### Computed density and volume per atom across crystals of space group R-3m

Below are 9 crystals of space group R-3m with their density and volume per atom, as calculated in CP2K 2026.2 with rev-vdW-DF2. Keep in mind that the mean atomic mass is worked out from the formula alone.

```
crystal    density (g/cm³)  volume per atom (Å³)  mean atomic mass (u)
Cs4HgP2               4.17                45.196                113.45
Rb4HgP2               3.58                40.008                 86.34
K4HgP2                2.81                35.387                 59.85
GeSn                  5.16                30.787                 95.67
Na4HgP2               3.20                26.241                 50.64
Sr2BrN                4.51                24.749                 67.29
LaTaP2Cl2             5.42                23.125                 75.45
Ga2PN                 5.68                13.487                 46.11
FeCoSi4               4.87                12.911                 37.85
```

On the whole, the volume per atom and the mean atomic mass go up together: a larger volume per atom tends to come with a higher mean atomic mass. K4HgP2 and LaTaP2Cl2 go the other way. Although the volume per atom of K4HgP2 (35.387 Å³) is larger than that of LaTaP2Cl2 (23.125 Å³), the mean atomic mass of K4HgP2 (59.85 u) is lower than that of LaTaP2Cl2 (75.45 u). Down the group, the volume per atom climbs step by step: Na4HgP2 26.241 Å³, K4HgP2 35.387 Å³, Rb4HgP2 40.008 Å³, Cs4HgP2 45.196 Å³. If we split the table, the 4 crystals that contain mercury average 36.708 Å³ in volume per atom, and the remaining ones 21.012 Å³.